Calculated elastic constant C12, density and elastic constant C11 for a set of crystals of four elements

The table below gives the elastic constant C12, density and elastic constant C11 of 14 crystals of four elements, all calculated with MACE-MPA-0 in MACE 0.3.16.

```
crystal     structure  C12 (GPa)  density (g/cm³)  C11 (GPa)
Cs2SnPbCl6     P4/mmm       9.17             3.62         49
RbLiSO4          P6_3      25.99             2.83         55
SrAl2InAs        P3m1      28.26             4.17         43
CaAsCN            R3m      29.29             2.73         49
GaIn3Au3Sb        R3m      54.22             9.89         64
LiInAgPd        F-43m      75.43             8.15         81
Mg2ZnCdO4        P4mm      79.54             5.43        268
InAuPd3Sn        P3m1     105.44            11.75        157
TaAlPb2O6      P4/mmm     105.95             9.39        304
InFeBi2O6          R3     107.13             8.09        179
LaLuSc2O6       P-3m1     113.59             5.85        217
CdCuSn2O6          R3     139.95             6.70        218
ScAlGaN3         P3m1     150.04             5.11        428
ZnAl2SnO6       P-6m2     394.80             4.76         79
```

- ScAlGaN3 has the highest elastic constant C11 in the table (428 GPa). The lowest elastic constant C11 belongs to SrAl2InAs (43 GPa).
- In most cases, the crystal with the higher elastic constant C11 also has the higher elastic constant C12.
- An exception is Mg2ZnCdO4: its elastic constant C11 is higher than that of ZnAl2SnO6 (268 GPa against 79 GPa), yet its elastic constant C12 is lower (79.54 GPa against 394.80 GPa).